## Silver-doped crystals: distance to the site's neighbours, density of states near the Fermi level and substitution energy

The following table contains the distance to the site's neighbours, density of states near the Fermi level and substitution energy of 14 silver-doped crystals. None of the values are measured. They were obtained from calculations with PBEsol in the unnamed plane-wave code.

```
crystal,crystal structure,defect,mean distance to neighbours (Å),DOS within 0.4 eV of the Fermi level (states/eV per atom),substitution energy (eV)
Ta2Si,I4/mcm,"Ag-doped, cell of 24 atoms",3.01,0.559,2.05
Ba3Zn2Au2P4,P-3m1,"Ag-doped, cell of 44 atoms",2.60,0.123,0.28
WSi2,I4/mmm,"Ag-doped, cell of 27 atoms",2.66,0.291,2.94
NiPdSi2,Pmn2_1,"Ag-doped, cell of 32 atoms",2.61,0.298,2.16
MnNi9Pt2,Cmmm,"Ag-doped, cell of 24 atoms",2.57,1.329,1.04
Cu3Ge,P6_3/mmc,"Ag-doped, cell of 24 atoms",2.66,0.272,0.53
CuAu,P4/mmm,"Ag-doped, cell of 32 atoms",2.73,0.278,0.23
WN,WC type,"Ag-doped, cell of 36 atoms",2.34,0.423,0.91
Pt2PbO4,P-1,"Ag-doped, cell of 28 atoms",2.08,0.340,1.07
CaCuO2,P4/mmm,"Ag-doped, cell of 32 atoms",2.60,0.333,6.70
Li4MgHg2Ge,R3m,"Ag-doped, cell of 32 atoms",2.75,0.247,0.32
Ni3Cu3Sn2,Pmm2,"Ag-doped, cell of 32 atoms",2.72,0.527,0.46
MnNi,CsCl type,"Ag-doped, cell of 32 atoms",2.58,0.783,1.29
GaPt5P,P4/mmm,"Ag-doped, cell of 28 atoms",2.82,0.360,1.76
```

The density of states near the Fermi level does not follow the distance to the site's neighbours in any evident way here. Little separates Ag-doped NiPdSi2 and Ag-doped MnNi in distance to the site's neighbours (2.61 Å and 2.58 Å), but their density of states near the Fermi level clearly differs, at 0.298 states/eV per atom and 0.783 states/eV per atom respectively. In this set, Ag-doped Ta2Si stands at the top in distance to the site's neighbours, with 3.01 Å, and Ag-doped Pt2PbO4 at the bottom, with 2.08 Å. Each defect is taken to be neutral, and its energy is computed for atoms exchanged with the pure elements.